Crystals with the rock-salt structure, calculated heat capacity at 300 K, effective hole mass and entropy at 298 K

The table below lists the heat capacity at 300 K, effective hole mass and entropy at 298 K of 8 crystals with the rock-salt structure, calculated with PBE in VASP 6.6.1.

```
crystal,isobaric heat capacity at 300 K (J/(K·mol of atoms)),hole mass (mₑ),entropy at 298 K (J/(K·mol of atoms))
CaO,21.71,0.848,20.91
SrTe,25.06,0.352,47.03
CaTe,24.74,0.326,41.46
SrS,24.20,0.535,34.93
SrSe,24.82,0.431,41.68
PbSe,26.28,0.132,53.01
SrO,23.11,0.845,28.27
PbTe,26.21,0.127,56.87
```

The effective hole mass was largest for CaO (0.848 mₑ) and smallest for PbTe (0.127 mₑ). Crystals with a larger effective hole mass generally had a lower entropy at 298 K. The trend did not hold for SrTe compared with CaTe. Although SrTe had the larger effective hole mass (0.352 mₑ versus 0.326 mₑ), its entropy at 298 K (47.03 J/(K·mol of atoms)) was higher than that of CaTe (41.46 J/(K·mol of atoms)). A mean effective hole mass of 0.268 mₑ was found for the 3 crystals that contain tellurium, compared with 0.558 mₑ for the remainder. The effective hole mass decreased at every step down the group: SrO 0.845 mₑ, SrS 0.535 mₑ, SrSe 0.431 mₑ, SrTe 0.352 mₑ.